The elastic constant C11 and shear modulus shown for these 16 crystals of two elements are calculated values, obtained with MACE-MPA-0 in MACE. The mean atomic mass column is read off the formula, not computed in the runs.

```
crystal     structure  C11 (GPa)  mean atomic mass (u)  shear modulus (GPa)
HgS         rock salt         92                 116.3                20.24
Ag3Ru      Cu3Au type        132                 106.2                36.72
CeO         rock salt        310                  78.1                69.41
HfCu        CsCl type        154                 121.0                46.02
SiC             P-6m2        349                  20.0               115.99
Ni3Ge      Cu3Au type        268                  62.2                84.00
Ge7C             P3m1        111                  65.1                35.75
Si9Ge             R3m        160                  32.5                47.95
Al2Ir    antifluorite        180                  82.1                44.15
Cu2Ag3         P4/nmm        122                  90.1                27.87
In2S3            R-3c        119                  65.2                22.40
MoB2         I4_1/amd        490                  39.2               140.94
CoPt          WC type        390                 127.0                93.84
NaSb           P4/mmm         67                  72.4                16.19
NbCo3      Cu3Au type        335                  67.4               107.29
Zr3C             R-3c        175                  71.4                42.60
```

Where the shear modulus is higher, the elastic constant C11 is usually higher too. The rule does not hold for every pair. HfCu has a higher shear modulus than Zr3C (46.02 GPa against 42.60 GPa), yet a lower elastic constant C11 (154 GPa against 175 GPa). Of all the crystals listed, MoB2 has the highest shear modulus (140.94 GPa) and NaSb the lowest shear modulus (16.19 GPa).